# Results for crystals of the WC type: density, lattice parameter c and mean nearest-neighbour distance

Scope: 13 crystals of the WC type. Quantities: density, lattice parameter c and mean nearest-neighbour distance. Method: PET-MAD-S 1.6, run in UPET. The mean atomic mass is not a calculated result. It follows from the chemical formula.

| crystal | density (g/cm³) | c (Å) | mean atomic mass (u) | mean nearest-neighbour distance (Å) |
|---|---|---|---|---|
| SiC | 3.8 | 2.577 | 20.0 | 2.06 |
| GaN | 7.1 | 2.663 | 41.9 | 2.15 |
| TiO | 5.5 | 2.812 | 31.9 | 2.14 |
| TaN | 15.1 | 2.870 | 97.5 | 2.22 |
| ZrC | 6.3 | 2.957 | 51.6 | 2.40 |
| MoP | 7.3 | 3.196 | 63.5 | 2.46 |
| TaP | 11.2 | 3.318 | 106.0 | 2.53 |
| TaAs | 12.2 | 3.484 | 127.9 | 2.62 |
| TiRu | 8.2 | 3.866 | 74.5 | 2.59 |
| MnCo | 9.3 | 3.925 | 56.9 | 2.42 |
| TiCu | 6.6 | 4.389 | 55.7 | 2.70 |
| CdAg | 9.7 | 4.747 | 110.1 | 2.95 |
| AgAu | 14.4 | 4.828 | 152.4 | 2.90 |

The density and the mean atomic mass tend to rise together. Where the density is higher, the mean atomic mass is mostly higher. TaN departs from the tendency relative to TaAs: a higher density (15.1 g/cm³ against 12.2 g/cm³) with a lower mean atomic mass (97.5 u against 127.9 u). TaAs is less dense than TaN because its atoms take up more room (17.3 Å³ against 10.7 Å³ per atom). Density is mean atomic mass over volume per atom, and the volume ratio exceeds the mass ratio. Series with one element exchanged down a group: TaN 15.1 g/cm³, TaP 11.2 g/cm³, TaAs 12.2 g/cm³. The density follows no single direction.